The electron affinity, band gap and ionisation energy of films that contain gallium

The electron affinity, band gap and ionisation energy of 13 films that contain gallium were computed with RPBE. SIESTA 5.4.2 was used for all runs, and the table shows the results. Before these calculations, the structures had been relaxed with PBEsol.

| crystal | crystal structure | film | electron affinity (eV) | band gap (eV) | ionisation energy (eV) |
|---|---|---|---|---|---|
| MgScGaO4(11-20) | R3m | 4.9 Å | 2.04 | 3.25 | 5.295 |
| Ga2O3(100) | C2/m | 11.9 Å | 4.53 | 2.32 | 6.854 |
| AlGaO3(11-20) | R3c | 4.9 Å | 4.49 | 2.13 | 6.620 |
| Al2GaN3(100) | Cmc2_1 | 4.7 Å | 3.34 | 1.95 | 5.289 |
| NbGaO4(010) | Cmmm | 13.4 Å | 5.10 | 1.86 | 6.965 |
| AlGa3In2As6(10-10) | P31m | 12.3 Å | 3.49 | 1.27 | 4.763 |
| Ga3As2P(10-10) | P6_3mc | 6.8 Å | 3.53 | 1.26 | 4.793 |
| GaInAs2(11-20) | R3m | 8.3 Å | 3.54 | 1.23 | 4.766 |
| LiGaTe2(11-20) | R3m | 8.7 Å | 3.87 | 1.21 | 5.082 |
| GaInN2(100) | Pmn2_1 | 8.4 Å | 4.17 | 0.97 | 5.147 |
| AlGa2SbAs2(100) | Imm2 | 8.3 Å | 3.74 | 0.82 | 4.559 |
| Ga4InSb5(11-20) | R3m | 8.8 Å | 3.61 | 0.74 | 4.344 |
| ScGaInN3(11-20) | P3m1 | 9.5 Å | 3.94 | 0.20 | 4.138 |

Of all crystals in the table, MgScGaO4(11-20) has the largest band gap and ScGaInN3(11-20) the smallest. As a tendency, the band gap is larger in crystals whose ionisation energy is higher. Compare GaInN2(100) with AlGa3In2As6(10-10). The ionisation energy is 5.147 eV for GaInN2(100) and 4.763 eV for AlGa3In2As6(10-10). The band gap is 0.97 eV for GaInN2(100) and 1.27 eV for AlGa3In2As6(10-10), so it is smaller for the crystal with the higher ionisation energy. The 4 crystals that contain oxygen have a mean band gap of 2.39 eV. The others have a mean of 1.07 eV. With almost equal ionisation energies (5.295 eV and 5.289 eV), MgScGaO4(11-20) and Al2GaN3(100) still differ clearly in band gap: 3.25 eV against 1.95 eV.